### Isotopically pure lattice thermal conductivity at 300 K and elastic constant C44 of crystals of space group P3m1

For 9 crystals of space group P3m1, the isotopically pure lattice thermal conductivity at 300 K and elastic constant C44 were obtained from PET-OMAD-S calculations carried out in UPET, and the results are compiled below.

| crystal | lattice thermal conductivity at 300 K, single isotopes (W/(m K)) | C44 (GPa) |
|---|---|---|
| AlGaBiAs | 3.13 | 21.8 |
| AlGa3P4 | 50.49 | 36.0 |
| Al6Sb2AsP3 | 19.75 | 30.0 |
| AlBN2 | 31.41 | 123.3 |
| InAlN2 | 79.26 | 58.8 |
| Mg2Zn2TeS3 | 4.91 | 17.6 |
| MgCd2S3 | 9.56 | 14.5 |
| ScAlInN3 | 9.14 | 103.3 |
| HgZnTe2 | 1.20 | 14.0 |

As a general tendency, crystals whose elastic constant C44 is higher also have a higher isotopically pure lattice thermal conductivity at 300 K. One counterexample is found in AlGaBiAs, whose elastic constant C44 is higher than that of MgCd2S3 (21.8 GPa against 14.5 GPa) while its isotopically pure lattice thermal conductivity at 300 K is lower (3.13 W/(m K) against 9.56 W/(m K)). The trend is also broken by AlBN2 and InAlN2, since the elastic constant C44 of AlBN2 (123.3 GPa) is higher than that of InAlN2 (58.8 GPa), while the isotopically pure lattice thermal conductivity at 300 K of AlBN2 (31.41 W/(m K)) is lower than that of InAlN2 (79.26 W/(m K)). Whether all of these crystals can be synthesised is not established by calculations of this kind, and some are known only in theory.